### Band gaps of crystals of space group Fmm2

This section reports the band gaps of 9 crystals of space group Fmm2. The values were computed at the PBE level using GPAW 26.7.0. Structural relaxation preceded these calculations and was done with r2SCAN. The mean atomic mass is not a calculated result. It follows directly from the chemical formula.

| crystal | mean atomic mass (u) | band gap (eV) |
|---|---|---|
| Al3Cu2Ru | 52 | 0.00 |
| Al3Cu2Pt | 67 | 0.00 |
| Al3Cu2Ir | 67 | 0.00 |
| Al3Cu2Rh | 52 | 0.00 |
| ZnIn2Te2Se2 | 101 | 0.48 |
| Si3SnO8 | 28 | 3.56 |
| Si3GeO8 | 24 | 4.84 |
| ZrSi3O8 | 25 | 4.86 |
| Si3CO8 | 19 | 5.46 |

Among the 4 entries that contain oxygen, the mean band gap is 4.68 eV. Among the other entries, it is 0.10 eV. Where the mean atomic mass is higher, the band gap is mostly smaller. ZnIn2Te2Se2 and Al3Cu2Ru run against this tendency. ZnIn2Te2Se2 has the higher mean atomic mass (101 u against 52 u), yet its band gap is larger (0.48 eV against 0.00 eV).